A table of density and mean nearest-neighbour distance for crystals of space group P2_13

We look at 9 crystals of space group P2_13 in this table. The columns hold the density and mean nearest-neighbour distance. Every value was calculated with MACE 0.3.16 using MACE-MPA-0.

```
crystal	density (g/cm³)	mean nearest-neighbour distance (Å)
NiSnSe	7.506	2.491
PdSbSe	7.803	2.655
PdGe	9.286	2.663
GaHO2	5.506	1.388
PdSnSe	7.697	2.640
FeSi	6.486	2.259
NiSbSe	7.596	2.511
GaPt	14.451	2.622
NbPdSe	8.176	2.533
```

For PdGe the mean nearest-neighbour distance is 2.663 Å. No crystal in the table goes above that. For GaHO2 it is 1.388 Å, and none goes below. A rough rule holds in this set. A larger mean nearest-neighbour distance tends to come with a higher density. Treat it as a tendency only. Not every pair follows the trend. For PdSbSe the mean nearest-neighbour distance is 2.655 Å and the density is 7.803 g/cm³. For GaPt they are 2.622 Å and 14.451 g/cm³. So PdSbSe has the larger mean nearest-neighbour distance, but its density is lower. The mean nearest-neighbour distance of PdGe is 2.663 Å. That of GaPt is 2.622 Å, almost the same. The density values are 9.286 g/cm³ and 14.451 g/cm³. These differ clearly.